# A table of formation energy, density, mean nearest-neighbour distance and density of states near the Fermi level for crystals that contain molybdenum

The table lists formation energy, density, mean nearest-neighbour distance and density of states near the Fermi level for 10 crystals that contain molybdenum. All values were obtained from r2SCAN+D3(BJ) calculations in VASP.

```
crystal     structure  formation energy (eV/atom)  density (g/cm³)  mean nearest-neighbour distance (Å)  DOS within 0.2 eV of the Fermi level (states/eV per atom)
TaWMoS6          P3m1                      -1.084            6.593                               2.4237                                                      0.253
TiMoS4          P-6m2                      -1.216            4.085                               2.4127                                                      0.268
NbMo2Se3S3       P3m1                      -0.962            5.873                               2.4662                                                      0.280
PtMoTe2Se2       P3m1                      -0.214            8.378                               2.6043                                                      0.492
ReMoS4             Pm                      -0.735            6.410                               2.3807                                                      0.498
ReMo2Se3S3         Cm                      -0.686            6.794                               2.4268                                                      0.526
TaMoTe2S2        P3m1                      -0.697            7.447                               2.5486                                                      0.532
TiMoS4             Cm                      -1.152            4.138                               2.4004                                                      0.547
TaMoTe2S2       P-6m2                      -0.766            7.471                               2.5962                                                      0.571
ReMoTe2Se2       P3m1                      -0.229            8.405                               2.5851                                                      0.607
```

The data show a tendency for density to be higher where formation energy is higher. This does not hold for ReMo2Se3S3 and TaMoTe2S2 (P-6m2): ReMo2Se3S3 has the higher formation energy (-0.686 eV/atom against -0.766 eV/atom), but its density is lower (6.794 g/cm³ against 7.471 g/cm³). With -0.214 eV/atom, the formation energy of PtMoTe2Se2 is the highest in the set. At the other end, TiMoS4 (P-6m2) has -1.216 eV/atom.